Crystals of space group P1 compared by density, mean nearest-neighbour distance, formation energy and band gap

The table lists the density, mean nearest-neighbour distance, formation energy and band gap of 12 crystals of space group P1, calculated with HSE06 in the unnamed plane-wave code.

```
crystal,density (g/cm³),mean nearest-neighbour distance (Å),formation energy (eV/atom),band gap (eV)
ZrTiV2O8,4.87,1.8381,-2.9507,2.24
Ta3VO10,7.70,1.8297,-2.7412,3.62
TaV3O10,5.42,1.7159,-2.4228,3.32
ZnGa2CdCu2S6,4.37,2.3046,-0.7561,1.65
ZnBeTeSe,5.12,2.3703,-0.6486,2.58
Ga2CuAgTeSe3,5.62,2.4840,-0.5405,1.27
Sr4Ca2Li3Pt3,4.54,2.8367,-0.5245,0.00
In2Cu2TeSeS2,5.33,2.4227,-0.5224,0.46
InCuTeS,5.45,2.4443,-0.4750,0.47
Ga2CuAgTe3Se,5.78,2.5440,-0.4467,1.21
Ge3Se5O,4.51,2.1737,-0.4041,1.95
Li2SeC2SN2,1.65,1.4938,-0.3394,5.36
```

- The mean nearest-neighbour distance and the band gap largely move in opposite directions.
- ZnBeTeSe breaks the pattern relative to Ge3Se5O. Its mean nearest-neighbour distance is larger (2.3703 Å against 2.1737 Å), and still its band gap is larger (2.58 eV against 1.95 eV).
- Ga2CuAgTeSe3 and In2Cu2TeSeS2 also break the tendency: Ga2CuAgTeSe3 has the larger mean nearest-neighbour distance (2.4840 Å against 2.4227 Å), yet its band gap is larger than that of In2Cu2TeSeS2 (1.27 eV against 0.46 eV).